For 8 point defects in crystals that contain cobalt, I ran BEEF-vdW calculations in VASP 6.6.1 and collected the maximum atomic spin moment and density of states near the Fermi level in the table below. The crystal structures were relaxed with r2SCAN beforehand, and these calculations use those geometries.

| crystal | crystal structure | defect | max. spin moment of an atom (μB) | DOS within 0.4 eV of the Fermi level (states/eV per atom) |
|---|---|---|---|---|
| BaYCo2O5 | P4/mmm | Ba vacancy, cell of 35 atoms | 1.9 | 0.789 |
| MnCo2Sn | Heusler | Pb-doped, cell of 32 atoms | 3.2 | 0.468 |
| FeCo | CsCl type | Cd-doped, cell of 32 atoms | 2.8 | 0.848 |
| GaFeCo2 | Heusler | Al-doped, cell of 32 atoms | 2.8 | 0.419 |
| TiCo | CsCl type | far pair of Fe dopants, cell of 32 atoms | 1.0 | 0.958 |
| CoNi9Pd2 | P4/mmm | Pd-on-Ni antisite (site 2 of 4), cell of 48 atoms | 1.8 | 1.394 |
| Al6Co3NiRu2 | Pmmm | Al-on-Co antisite (site 1 of 2), cell of 24 atoms | 0.4 | 0.405 |
| TaAlCo2 | Heusler | Ni-doped, cell of 32 atoms | 1.0 | 0.494 |

For this set, knowing the density of states near the Fermi level tells you little about the maximum atomic spin moment. Pb-doped MnCo2Sn has the largest maximum atomic spin moment in the table at 3.2 μB, and the Al-on-Co antisite in Al6Co3NiRu2 the smallest maximum atomic spin moment at 0.4 μB.